Results for films with (10-10) faces: density of states near the Fermi level and work function

The table below covers 15 films with (10-10) faces. Its columns give the density of states near the Fermi level and work function. None of these values was measured. They come from HSE06 calculations in the unnamed plane-wave code. The geometry of each crystal was relaxed earlier, using r2SCAN.

\begin{tabular}{lrrrr}
\hline
crystal & crystal structure & film & DOS within 0.2 eV of the Fermi level (states/eV per atom) & work function (eV) \\
\hline
Ba2Sr7(10-10) & P-3m1 & 11.6 Å & 1.39 & 2.39 \\
HfGaNi(10-10) & P-62m & 5.9 Å & 0.66 & 4.10 \\
MgSc2N(10-10) & P6\_3/mmc & 13.9 Å & 0.62 & 3.16 \\
Zr6GeBi2(10-10) & P-62m & 13.2 Å & 0.58 & 3.73 \\
Zr6ZnSb2(10-10) & P-62m & 19.8 Å & 0.57 & 3.57 \\
Zr3Ti3SiGe2(10-10) & P-62m & 18.2 Å & 0.49 & 3.46 \\
Nb2Al3Cu(10-10) & P6\_3/mmc & 8.8 Å & 0.44 & 4.22 \\
NbS(10-10) & NiAs type & 8.5 Å & 0.39 & 4.16 \\
Ti2GaC(10-10) & P6\_3/mmc & 13.2 Å & 0.36 & 3.74 \\
AgPtBi2(10-10) & P-3m1 & 11.5 Å & 0.34 & 4.13 \\
Ni2Cu7(10-10) & P-31m & 7.5 Å & 0.32 & 4.01 \\
Cu3Ge(10-10) & P6\_3/mmc & 13.6 Å & 0.26 & 4.59 \\
YZrN2(10-10) & R-3m & 9.5 Å & 0.25 & 3.77 \\
WB3(10-10) & R-3m & 7.5 Å & 0.22 & 5.58 \\
CrAg2O2(10-10) & P-3m1 & 7.6 Å & 0.13 & 4.82 \\
\hline
\end{tabular}

Crystals with a larger work function tend to have a lower density of states near the Fermi level. Take Nb2Al3Cu(10-10) and YZrN2(10-10). The work function of Nb2Al3Cu(10-10) is larger, 4.22 eV against 3.77 eV. But its density of states near the Fermi level is higher, 0.44 states/eV per atom against 0.25 states/eV per atom. HfGaNi(10-10) against Zr3Ti3SiGe2(10-10) breaks the tendency too. The work function is 4.10 eV for HfGaNi(10-10) and 3.46 eV for Zr3Ti3SiGe2(10-10), so HfGaNi(10-10) has the larger work function. Even so, HfGaNi(10-10) has the higher density of states near the Fermi level, with 0.66 states/eV per atom against 0.49 states/eV per atom.